# Volume per atom and effective electron mass in a set of crystals of three elements

For 8 crystals of three elements, the table gives the volume per atom and effective electron mass. These values come from calculations with PBE+D3(BJ), carried out in GPAW.

```
crystal         volume per atom (Å³)  electron mass (mₑ)
MgGeO3 (P4mm)                   11.5               0.235
Ga3InSe4 (Cm)                   25.7               0.094
In3Se2S (Cm)                    28.0               0.089
InAuBr4 (C2/m)                  29.3               0.327
Mg2AsI (R3m)                    30.6               0.160
AuBiBr4 (Cmmm)                  32.8               0.320
Bi2I3Br3 (Cm)                   39.4               0.447
BiSbI6 (P312)                   41.5               0.346
```

The largest effective electron mass in the table belongs to Bi2I3Br3, at 0.447 mₑ, and the smallest to In3Se2S, at 0.089 mₑ. On the whole, crystals with a larger effective electron mass also have a larger volume per atom, though the pattern is not without exceptions. The tendency does not always hold. For MgGeO3 the effective electron mass is 0.235 mₑ, for In3Se2S it is 0.089 mₑ. The volume per atom of MgGeO3 is 11.5 Å³, which is smaller than the 28.0 Å³ of In3Se2S. Among the crystals, 3 contain bismuth. Their mean effective electron mass is 0.371 mₑ, whereas that of the others is 0.181 mₑ.